# Crystals of space group P-3m1: density and volume per atom

The table lists the density and volume per atom of 13 crystals of space group P-3m1. All values were calculated with PBEsol in Quantum ESPRESSO.

\begin{tabular}{lrr}
\hline
crystal & density (g/cm³) & volume per atom (Å³) \\
\hline
Sc5FeN6 & 4.9 & 10.39 \\
Co2Cu & 9.4 & 10.65 \\
Zr2HfO6 & 7.9 & 10.72 \\
Hf2NbN3 & 12.3 & 11.08 \\
Zr3HfRu2N6 & 8.9 & 11.47 \\
Hf2Ti2AlN3 & 8.8 & 12.26 \\
Al3RhRu2 & 8.1 & 13.13 \\
AgAuO2 & 10.4 & 13.40 \\
In4Cu7Pd & 9.5 & 14.66 \\
Rb2ZrF6 & 4.0 & 17.24 \\
In3Ni2 & 8.9 & 17.27 \\
Sc3Ag2Ir & 8.3 & 18.11 \\
Si3Ge & 3.2 & 20.59 \\
\hline
\end{tabular}

No clear trend links the volumes per atom to the densities in these data. Density is the mean atomic mass divided by the volume per atom. With the mass in u and the volume in Å³, multiplying by 1.6605 gives g/cm³. Compare Hf2Ti2AlN3 and In3Ni2. Their densities nearly match at 8.8 g/cm³ and 8.9 g/cm³, while their volumes per atom are 12.26 Å³ and 17.27 Å³. Hf2NbN3 has the highest density in the table, 12.3 g/cm³. The lowest density belongs to Si3Ge, at 3.2 g/cm³.